## Volume per atom, band gap, effective electron mass and formation energy of crystals of space group I-4m2 that contain oxygen

We calculated the volume per atom, band gap, effective electron mass and formation energy of 8 crystals of space group I-4m2 that contain oxygen with PBEsol. The runs were done in VASP. The table shows the results.

| crystal | volume per atom (Å³) | band gap (eV) | electron mass (mₑ) | formation energy (eV/atom) |
|---|---|---|---|---|
| HfSi2PbO8 | 11.20 | 1.36 | 0.35 | -2.5586 |
| HfCdAs2O8 | 12.17 | 2.78 | 0.36 | -1.8602 |
| HfSi2GeO8 | 10.10 | 1.61 | 0.38 | -2.6105 |
| HfSi2SnO8 | 10.72 | 2.87 | 0.42 | -2.7624 |
| La2Ti3MnO10 | 12.28 | 0.38 | 0.58 | -3.1225 |
| ZrHf5Si2O16 | 10.27 | 3.99 | 1.98 | -3.4375 |
| Lu2VAsO8 | 12.68 | 3.43 | 2.13 | -2.7426 |
| Zr5HfSi2O16 | 10.44 | 3.87 | 2.37 | -3.3891 |

The effective electron mass ranges from 0.35 mₑ for HfSi2PbO8 to 2.37 mₑ for Zr5HfSi2O16. The formation energy and the effective electron mass tend to move in opposite directions. A higher formation energy mostly goes with a smaller effective electron mass. The tendency does not hold for Lu2VAsO8 and La2Ti3MnO10. The formation energy of Lu2VAsO8 is higher (-2.7426 eV/atom, against -3.1225 eV/atom for La2Ti3MnO10). Its effective electron mass is larger (2.13 mₑ, against 0.58 mₑ). Consider HfSi2GeO8 0.38 mₑ, HfSi2SnO8 0.42 mₑ, HfSi2PbO8 0.35 mₑ. One element goes down a group from each crystal to the next. The effective electron mass does not change in one direction. HfSi2SnO8 and Lu2VAsO8 are close in formation energy (-2.7624 eV/atom and -2.7426 eV/atom). They are far apart in effective electron mass (0.42 mₑ and 2.13 mₑ).